## Outward shift of the neighbours, defect formation energy and maximum shift of a host atom of hafnium vacancies

Calculations with MACE-MPA-0 in MACE 0.3.16 gave the outward shift of the neighbours, defect formation energy and maximum shift of a host atom of 13 hafnium vacancies shown in the table.

```
crystal     crystal structure                                                                                defect  mean outward shift of neighbours (Å)  defect formation energy (eV)  max. shift of a host atom (Å)
HfAl2                P6_3/mmc                                                          Hf vacancy, cell of 35 atoms                                   0.0                          1.58                           0.04
Zr2Hf2N3                  R3m  Hf vacancy (3-fold site), −0.8% biaxial strain in the (0001) plane, cell of 27 atoms                                   0.0                          2.55                           0.09
Hf8N5                   P-4m2                                            Hf vacancy (site 2 of 4), cell of 25 atoms                                   0.0                          2.80                           0.09
ZrHf6InN8               Fm-3m                                                          Hf vacancy, cell of 31 atoms                                   0.1                          2.22                           0.10
Hf5C2N3                  R-3m                                            Hf vacancy (next to 6 C), cell of 29 atoms                                   0.1                          6.69                           0.11
Zr2Hf3N5                 R-3m                                            Hf vacancy (site 2 of 2), cell of 29 atoms                                   0.1                          2.37                           0.12
ZrHfC2                 P4/mmm                                                          Hf vacancy, cell of 31 atoms                                   0.1                          8.18                           0.12
Hf3Ti3C2N4                 Cm                                    Hf vacancy (next to 3 C and 3 N), cell of 35 atoms                                   0.1                          4.74                           0.14
HfCr2                P6_3/mmc                                                          Hf vacancy, cell of 35 atoms                                   0.0                          3.85                           0.14
Hf2Ti6CN7              I4/mmm                                                          Hf vacancy, cell of 31 atoms                                   0.0                          4.48                           0.15
HfTiSi4                P2_1/m                                                          Hf vacancy, cell of 23 atoms                                  -0.1                          3.69                           0.16
ZrHfO4                   C2/m                                                          Hf vacancy, cell of 35 atoms                                   0.2                         15.80                           0.29
ZrHf3O8                  Amm2                                            Hf vacancy (site 2 of 2), cell of 23 atoms                                   0.3                         16.28                           0.37
```

A higher defect formation energy mostly goes with a larger maximum shift of a host atom. The Hf vacancy in ZrHfC2 and the Hf vacancy in HfTiSi4 do not follow this tendency. The defect formation energy of the Hf vacancy in ZrHfC2 is higher (8.18 eV vs. 3.69 eV), yet its maximum shift of a host atom is smaller than that of the Hf vacancy in HfTiSi4 (0.12 Å vs. 0.16 Å). The defect energies assume neutral defects and exchange of atoms with the pure elements.